### Maximum shift of a host atom and defect formation energy for a set of point defects in crystals that contain tungsten

For 11 point defects in crystals that contain tungsten, maximum shift of a host atom and defect formation energy were computed at the r2SCAN level using VASP 6.6.1 and are summarized in the table.

| crystal | crystal structure | defect | max. shift of a host atom (Å) | defect formation energy (eV) |
|---|---|---|---|---|
| WMo3 | P4/mmm | W-on-Mo antisite (next to 4 Mo and 4 W), cell of 32 atoms | 0.00 | 0.0 |
| W7Mo | P-4m2 | W-on-Mo antisite, cell of 32 atoms | 0.01 | −0.1 |
| TiWN2 | Pmm2 | Ti-on-W antisite, cell of 32 atoms | 0.03 | −2.0 |
| W2C | P-31m | C vacancy (site 1 of 2), cell of 26 atoms | 0.05 | 0.4 |
| TaW2CN2 | P3m1 | N vacancy (next to 3 Ta and 3 W), cell of 23 atoms | 0.05 | 2.8 |
| W3MoSi8 | P2/m | W-on-Si antisite (site 3 of 4), cell of 24 atoms | 0.09 | 4.0 |
| TiAl6W | C2/m | Ti-on-Al antisite (next to 8 Al, 2 Ti and 2 W), cell of 24 atoms | 0.11 | 0.0 |
| W2Mo2Si5Ge3 | Pm | Ge-on-Mo antisite (next to 3 Ge and 7 Si), cell of 24 atoms | 0.18 | 5.9 |
| SrWO4 | I4_1/a | O interstitial, cell of 25 atoms | 0.62 | 1.4 |
| TiTaWN3 | P3m1 | O interstitial, cell of 25 atoms | 0.63 | 3.6 |
| WO3 | P-42_1m | W vacancy, cell of 31 atoms | 2.27 | 13.8 |

The W vacancy in WO3 has the highest defect formation energy in the table (13.8 eV), and the Ti-on-W antisite in TiWN2 has the lowest defect formation energy (−2.0 eV). The data show a general trend of maximum shift of a host atom rising with defect formation energy. Compared with the O interstitial in SrWO4, the W-on-Si antisite in W3MoSi8 has a higher defect formation energy (4.0 eV against 1.4 eV), while its maximum shift of a host atom is smaller (0.09 Å against 0.62 Å). A second exception is the N vacancy in TaW2CN2 against the Ti-on-Al antisite in TiAl6W: the defect formation energy of the N vacancy in TaW2CN2 is higher (2.8 eV against 0.0 eV), yet its maximum shift of a host atom is smaller (0.05 Å against 0.11 Å). Only neutral defects are considered. Atoms added or removed are taken from or returned to the pure elements.